Below are the lattice parameter c and phonon-limited resistivity at 300 K of 8 crystals of space group F222. They were calculated, not measured. The method was r2SCAN, and the program was the unnamed code.

```
crystal,c (Å),resistivity from phonons at 300 K (μΩ cm)
TiWSi2Ge2,8.5595,42
TaSiGe,8.7353,33
TiWSi4,8.5195,25
TiMoSi4,8.5185,25
TiVSi2Ge2,8.5492,17
TiNbSi2Ge2,8.7014,14
TiSiGe,8.6412,14
TiTaSi4,8.5730,12
```

A crystal's lattice parameter c gives no clear hint of its phonon-limited resistivity at 300 K in this set. No crystal in the table exceeds the phonon-limited resistivity at 300 K of TiWSi2Ge2, which is 42 μΩ cm. None falls below that of TiTaSi4, which is 12 μΩ cm.